The Debye temperature and volume per atom of crystals of three elements

We calculated the Debye temperature and volume per atom of 10 crystals of three elements using MACE-MPA-0 as implemented in MACE. The table below collects the values.

<table>
<tr><th>crystal</th><th>structure</th><th>elastic Debye temperature (K)</th><th>volume per atom (Å³)</th></tr>
<tr><td>Si3SnO8</td><td>P2</td><td>861</td><td>8.9</td></tr>
<tr><td>ScCo3C</td><td>Pm-3m</td><td>491</td><td>10.9</td></tr>
<tr><td>Fe8Si7Ge</td><td>R3</td><td>631</td><td>11.0</td></tr>
<tr><td>Zr2HO3</td><td>Pn-3m</td><td>530</td><td>11.0</td></tr>
<tr><td>GaInO3</td><td>R32</td><td>484</td><td>11.6</td></tr>
<tr><td>TiNbCo4</td><td>F-43m</td><td>410</td><td>12.7</td></tr>
<tr><td>NiRuGe2</td><td>Pmc2_1</td><td>386</td><td>14.4</td></tr>
<tr><td>VInSe4</td><td>P2_1/c</td><td>240</td><td>22.4</td></tr>
<tr><td>Ge5Sn2C</td><td>P3m1</td><td>277</td><td>23.3</td></tr>
<tr><td>Y2ScSb3</td><td>Immm</td><td>273</td><td>28.5</td></tr>
</table>

Crystals with a larger volume per atom mostly had a lower Debye temperature. One exception was Fe8Si7Ge compared with ScCo3C. Its volume per atom was larger, at 11.0 Å³ versus 10.9 Å³, but its Debye temperature, at 631 K, was higher than the 491 K of ScCo3C.

No crystal in the table exceeded the volume per atom of Y2ScSb3, which came to 28.5 Å³, and none fell below the 8.9 Å³ of Si3SnO8. For the 3 crystals that contain oxygen, the average volume per atom was 10.5 Å³. The remaining crystals averaged 17.6 Å³.